Single layers that contain sulfur: calculated mean nearest-neighbour distance and effective hole mass

The table lists the mean nearest-neighbour distance and effective hole mass of 13 single layers that contain sulfur. All values were calculated with PBEsol in GPAW.

```json
[
  {"crystal": "Pb8SeS7", "mean nearest-neighbour distance (Å)": 2.6742, "hole mass (mₑ)": 0.151},
  {"crystal": "Hf2Se3S", "mean nearest-neighbour distance (Å)": 2.6056, "hole mass (mₑ)": 0.173},
  {"crystal": "Zr2Se3S", "mean nearest-neighbour distance (Å)": 2.5979, "hole mass (mₑ)": 0.172},
  {"crystal": "ZrHfS4", "mean nearest-neighbour distance (Å)": 2.5345, "hole mass (mₑ)": 0.240},
  {"crystal": "Al2TeS", "mean nearest-neighbour distance (Å)": 2.4911, "hole mass (mₑ)": 0.205},
  {"crystal": "Ti2Se3S", "mean nearest-neighbour distance (Å)": 2.4791, "hole mass (mₑ)": 0.374},
  {"crystal": "Al4TeSeS2", "mean nearest-neighbour distance (Å)": 2.4150, "hole mass (mₑ)": 0.224},
  {"crystal": "W3MoS8", "mean nearest-neighbour distance (Å)": 2.3969, "hole mass (mₑ)": 0.447},
  {"crystal": "NbReMo2S8", "mean nearest-neighbour distance (Å)": 2.3879, "hole mass (mₑ)": 2.878},
  {"crystal": "PdPtS4", "mean nearest-neighbour distance (Å)": 2.3736, "hole mass (mₑ)": 0.945},
  {"crystal": "GeS2", "mean nearest-neighbour distance (Å)": 2.2421, "hole mass (mₑ)": 0.665},
  {"crystal": "HgPSe2S", "mean nearest-neighbour distance (Å)": 2.2068, "hole mass (mₑ)": 0.410},
  {"crystal": "Sb2AsPS8", "mean nearest-neighbour distance (Å)": 2.1690, "hole mass (mₑ)": 0.232}
]
```

Where the effective hole mass is larger, the mean nearest-neighbour distance is usually smaller. One exception concerns W3MoS8 and Sb2AsPS8. Of the two, W3MoS8 has the larger effective hole mass, at 0.447 mₑ compared with 0.232 mₑ. Its mean nearest-neighbour distance of 2.3969 Å is nevertheless larger than the 2.1690 Å found for Sb2AsPS8. NbReMo2S8 shows the largest effective hole mass in the table, with 2.878 mₑ. Pb8SeS7 lies at the other end, with 0.151 mₑ.